### Computed minimum direct gaps for a set of crystals that contain gallium

For 10 crystals that contain gallium, the minimum direct gaps were calculated with HSE06@PBE, using GPAW. The results are gathered in the table below. Before these calculations, the structures had been relaxed with another method, PBE. Unlike the other columns, the mean atomic mass does not come from the calculations but from the formula of each crystal.

| crystal | structure | minimum direct gap (eV) | mean atomic mass (u) |
|---|---|---|---|
| Ga2SiO5 | Pnnm | 5.0 | 30.94 |
| GaSbN2 | R3m | 1.1 | 54.87 |
| Ga3InN4 | Amm2 | 1.7 | 47.50 |
| LiGaAsCl | I2_12_12_1 | 1.9 | 46.76 |
| Al3GaIn2Sb6 | Cm | 0.8 | 92.57 |
| Cs2GaTlCl3F3 | R3m | 2.6 | 70.33 |
| GaAlSb2 | P-4m2 | 0.9 | 85.06 |
| GaTlTeSe | C2 | 1.0 | 120.17 |
| LuYGa2O6 | I-42m | 5.5 | 49.93 |
| Al5GaN6 | R32 | 4.0 | 24.06 |

The mean atomic mass and the minimum direct gap tend to move in opposite directions: where the mean atomic mass is higher, the minimum direct gap is mostly smaller. The tendency is not without exceptions. Compare Cs2GaTlCl3F3 with Ga3InN4: the mean atomic mass of Cs2GaTlCl3F3, 70.33 u, is higher than the 47.50 u of Ga3InN4, and yet the minimum direct gap of Cs2GaTlCl3F3, 2.6 eV, is larger than that of Ga3InN4, 1.7 eV. The mean minimum direct gap is 0.9 eV for the 3 crystals that contain antimony, and 3.1 eV for those that do not. The minimum direct gap of LuYGa2O6, 5.5 eV, is the largest in the table, while that of Al3GaIn2Sb6, 0.8 eV, is the smallest.